# Table: density, density of states near the Fermi level, Fermi velocity and mean nearest-neighbour distance of crystals of two elements

This table collects calculated density, density of states near the Fermi level, Fermi velocity and mean nearest-neighbour distance for 8 crystals of two elements. The calculations used HSEsol+SOC and were carried out in the unnamed plane-wave code.

| crystal | density (g/cm³) | DOS within 0.2 eV of the Fermi level (states/eV per atom) | mean Fermi velocity (×10⁵ m/s) | mean nearest-neighbour distance (Å) |
|---|---|---|---|---|
| GaSb (rock salt) | 6.93 | 0.416 | 13.1 | 2.84 |
| GaAs (rock salt) | 6.54 | 0.437 | 10.3 | 2.64 |
| AsTe2 (CdI2 type) | 6.84 | 0.556 | 9.6 | 2.89 |
| GaP (rock salt) | 5.12 | 0.450 | 8.9 | 2.54 |
| NbB (Cmcm) | 7.75 | 0.204 | 6.7 | 2.13 |
| HfB (Cmcm) | 12.40 | 0.323 | 6.5 | 2.20 |
| NiTe2 (CdI2 type) | 7.90 | 0.407 | 6.4 | 2.54 |
| TiB (Cmcm) | 4.75 | 0.340 | 5.7 | 2.07 |

The largest and smallest values of density of states near the Fermi level are found for AsTe2 (0.556 states/eV per atom) and NbB (0.204 states/eV per atom) respectively. In general, a higher density of states near the Fermi level goes with a larger mean nearest-neighbour distance in this table. The tendency does not hold for GaP and GaSb. Although GaP has a higher density of states near the Fermi level (0.450 states/eV per atom against 0.416 states/eV per atom), its mean nearest-neighbour distance is smaller (2.54 Å against 2.84 Å). A mean density of states near the Fermi level of 0.289 states/eV per atom is found for the 3 crystals that contain boron. The other crystals average 0.453 states/eV per atom.